Sheets that contain selenium: ionisation energy, band gap and electron affinity

Each row gives ionisation energy, band gap and electron affinity for one of 12 sheets that contain selenium. The numbers were calculated with r2SCAN+D3(BJ), using GPAW 26.7.0. We did not relax the structures again here. They had already been relaxed with PBE+D3(BJ).

```
crystal                                form  ionisation energy (eV)  band gap (eV)  electron affinity (eV)
Al2SeS                         single layer                   6.313            2.4                   3.913
InSe                           single layer                   6.298            2.0                   4.253
SnSe2                              2 layers                   6.229            0.9                   5.339
GeSn2Se6                       single layer                   6.096            0.6                   5.491
GeSnSe2S2                          3 layers                   6.012            0.4                   5.597
GeSnSe4                            2 layers                   5.987            0.2                   5.761
GaSe                   parallel, Se over Se                   5.870            2.2                   3.706
Bi2Se3                             2 layers                   5.756            0.7                   5.029
Bi2TeSe2                           3 layers                   5.625            0.9                   4.731
BiSbTeSe2           turned 180°, Se over Sb                   5.432            0.8                   4.583
Sb2Se3     turned 180°, Se over a deeper Se                   5.232            0.5                   4.767
Bi2Te2Se                           3 layers                   5.111            0.5                   4.573
```

The largest band gap in the table belongs to Al2SeS, at 2.4 eV. The smallest belongs to GeSnSe4, at 0.2 eV. Crystals with a larger electron affinity mostly have a smaller band gap. An example against the trend: SnSe2 has an electron affinity of 5.339 eV, Bi2Te2Se one of 4.573 eV. The band gap of SnSe2 is 0.9 eV, which is larger than 0.5 eV for Bi2Te2Se.